Data: maximum shift of a host atom, outward shift of the neighbours and maximum atomic spin moment of 13 nickel vacancies, each value calculated in VASP with PBEsol.

```
crystal	crystal structure	defect	max. shift of a host atom (Å)	mean outward shift of neighbours (Å)	max. spin moment of an atom (μB)
Ni	fcc	Ni vacancy, cell of 26 atoms	0.028	-0.03	0.655
CaNi2O4	I4_1/a	Ni vacancy, cell of 27 atoms	1.339	0.16	0.671
MnNi2Sb	Heusler	Ni vacancy, cell of 31 atoms	0.052	-0.05	3.516
Fe3Ni	Cu3Au type	Ni vacancy, cell of 31 atoms	0.082	-0.08	2.212
Ni2CuO4	spinel	Ni vacancy, cell of 27 atoms	0.208	0.14	0.122
NiO	R-3m	Ni vacancy, cell of 27 atoms	0.177	0.18	1.265
NiF2	rutile	Ni vacancy, cell of 23 atoms	0.150	0.12	1.621
CoNiB	Fmmm	Ni vacancy, −2.4% biaxial strain in the (100) plane, cell of 23 atoms	0.155	-0.04	0.646
RbNiCl3	P6_3/mmc	Ni vacancy, cell of 29 atoms	0.280	0.21	1.299
CeNiAs	P6_3/mmc	Ni vacancy, cell of 23 atoms	0.036	-0.04	0.651
NiO2	–	Ni vacancy, sheet, cell of 35 atoms	0.084	0.08	0.454
Ni20Sn3B6	Fm-3m	Ni vacancy (14-fold site), cell of 28 atoms	0.120	0.04	0.000
GeNi2O4	spinel	Ni vacancy, cell of 27 atoms	0.127	0.09	1.483
```

The maximum shift of a host atom and the outward shift of the neighbours tend to rise together. The Ni vacancy in CoNiB and the Ni vacancy in NiO2 run against this tendency. The Ni vacancy in CoNiB has the larger maximum shift of a host atom, 0.155 Å against 0.084 Å, but its outward shift of the neighbours, -0.04 Å, is smaller than the 0.08 Å of the Ni vacancy in NiO2.

For the 5 crystals that contain oxygen, the outward shift of the neighbours averages 0.13 Å, compared with 0.02 Å for all others. The largest outward shift of the neighbours belongs to the Ni vacancy in RbNiCl3 (0.21 Å), the smallest outward shift of the neighbours to the Ni vacancy in Fe3Ni (-0.08 Å).